## Calculated electron affinity and net spin moment per atom of single layers

The following table gives electron affinity and net spin moment per atom for 6 single layers. Each value is a calculated one. The method is PBE, and the program is CP2K.

```json
[
  {"crystal": "MnBiSbTe4", "electron affinity (eV)": 3.93, "net moment per atom (μB)": 0.7},
  {"crystal": "NiPS3", "electron affinity (eV)": 5.19, "net moment per atom (μB)": 0.4},
  {"crystal": "MnPS3", "electron affinity (eV)": 5.31, "net moment per atom (μB)": 1.0},
  {"crystal": "VSe2", "electron affinity (eV)": 5.35, "net moment per atom (μB)": 0.3},
  {"crystal": "V2WMoO10", "electron affinity (eV)": 5.37, "net moment per atom (μB)": 0.1},
  {"crystal": "Mn2CrO6", "electron affinity (eV)": 7.32, "net moment per atom (μB)": 0.9}
]
```

The electron affinity and the net spin moment per atom show no clear relation in this table.